**Results for crystals that contain antimony: density and volume per atom**

The values of density and volume per atom shown here for 12 crystals that contain antimony were obtained from calculations with r2SCAN, run in VASP. The mean atomic mass depends only on the formula of a crystal and is therefore not part of the calculated results.

| crystal | structure | mean atomic mass (u) | density (g/cm³) | volume per atom (Å³) |
|---|---|---|---|---|
| Co3SbS4 | I-42m | 53.35 | 5.10 | 17.4 |
| Ga2SbP | P-4m2 | 73.05 | 4.99 | 24.3 |
| Al3GaSb4 | I-42m | 79.71 | 4.51 | 29.3 |
| Sb2P | cubic Laves | 91.50 | 5.86 | 25.9 |
| CuSb | Immm | 92.65 | 7.89 | 19.5 |
| In4SbAs3 | P3m1 | 100.73 | 5.55 | 30.2 |
| In2SbAs | R3m | 106.58 | 5.56 | 31.9 |
| In4Sb3As | P-4m2 | 112.44 | 5.57 | 33.5 |
| MoSb2 | P-6m2 | 113.16 | 7.67 | 24.5 |
| PdSb2 | Pa-3 | 116.65 | 8.38 | 23.1 |
| ScPt3Sb | Pm-3m | 150.39 | 10.81 | 23.1 |
| TaSb | CsCl type | 151.35 | 12.78 | 19.7 |

There is a general tendency for a higher mean atomic mass to go with a higher density. The comparison of In4Sb3As with CuSb runs against the tendency: the mean atomic mass of In4Sb3As is higher (112.44 u against 92.65 u), whereas its density is lower (5.57 g/cm³ against 7.89 g/cm³). It may seem surprising that In4Sb3As is less dense than CuSb while having heavier atoms. The explanation is the volume per atom: 33.5 Å³ for In4Sb3As against 19.5 Å³ for CuSb, which more than makes up for the extra mass. The highest density in the table belongs to TaSb (12.78 g/cm³), the lowest to Al3GaSb4 (4.51 g/cm³).